This table covers 10 crystals that contain sulfur. It shows Fermi velocity and density of states near the Fermi level. These were computed with LDA, using FLEUR. The crystal structures were relaxed beforehand with PBE+D3(BJ). Note on the mass column: it is taken from the formula, not from the calculations.

| crystal | mean Fermi velocity (×10⁵ m/s) | DOS within 0.2 eV of the Fermi level (states/eV per atom) | mean atomic mass (u) |
|---|---|---|---|
| CoS (P4/nmm) | 2.40 | 1.108 | 45.50 |
| NiS (P4/nmm) | 3.39 | 1.050 | 45.38 |
| MnS (P4/nmm) | 2.43 | 0.880 | 43.50 |
| VS2 (R-3m) | 3.29 | 0.699 | 38.35 |
| FeS (P4/nmm) | 3.06 | 0.532 | 43.95 |
| TaS2 (R-3m) | 5.33 | 0.486 | 81.69 |
| GaS (P6_3/mmc) | 6.62 | 0.377 | 50.89 |
| GaS (NiAs type) | 7.40 | 0.298 | 50.89 |
| AuBiS2 (P3m1) | 5.05 | 0.260 | 117.52 |
| AuSbS2 (P4mm) | 10.48 | 0.231 | 95.71 |

AuSbS2 has the highest Fermi velocity, at 10.48 ×10⁵ m/s. CoS has the lowest, at 2.40 ×10⁵ m/s. There is a tendency here. A higher density of states near the Fermi level mostly means a lower Fermi velocity. NiS and FeS are one exception. The density of states near the Fermi level of NiS is higher (1.050 states/eV per atom against 0.532 states/eV per atom). But its Fermi velocity is higher (3.39 ×10⁵ m/s against 3.06 ×10⁵ m/s).